Point defects in crystals that contain oxygen: calculated maximum atomic spin moment and maximum gap near the Fermi level

We report the maximum atomic spin moment and maximum gap near the Fermi level of 9 point defects in crystals that contain oxygen. Every value results from a calculation with PBEsol in SIESTA. A preceding relaxation with r2SCAN provides the crystal structures used here.

\begin{tabular}{lrrrr}
\hline
crystal & crystal structure & defect & max. spin moment of an atom (μB) & max. gap near the Fermi level (eV) \\
\hline
SiCO4 & P2\_1 & Al-doped, cell of 24 atoms & 0.2 & 5.977 \\
Ba2LaNbO6 & C2/m & 25\% Sn & 0.1 & 3.026 \\
SiO2 & P3\_221 & F-doped, cell of 27 atoms & 0.6 & 2.659 \\
MgO2 & Pa-3 & Lu-doped, cell of 48 atoms & 0.1 & 2.632 \\
Ca2Nb2O7 & Fd-3m & Sn-doped, cell of 44 atoms & 0.2 & 2.481 \\
LaAlO3 & R-3c & 12.5\% Ru & 0.7 & 2.047 \\
LiV2O5 & Pnma & W-doped, cell of 32 atoms & 1.5 & 1.834 \\
KTaO3 & cubic perovskite & 16.7\% N & 0.7 & 0.679 \\
MnHO2 & P2\_1/c & O vacancy (4-fold site), cell of 31 atoms & 4.2 & 0.487 \\
\hline
\end{tabular}

The maximum atomic spin moment and the maximum gap near the Fermi level run in opposite directions: where the maximum atomic spin moment is larger, the maximum gap near the Fermi level is usually smaller. Compared with Lu-doped MgO2, Al-doped SiCO4 has a larger maximum atomic spin moment (0.2 μB against 0.1 μB), yet a larger maximum gap near the Fermi level (5.977 eV against 2.632 eV), contrary to the trend. The table spans maximum gap near the Fermi level values between 0.487 eV, for the O vacancy in MnHO2, and 5.977 eV, for Al-doped SiCO4.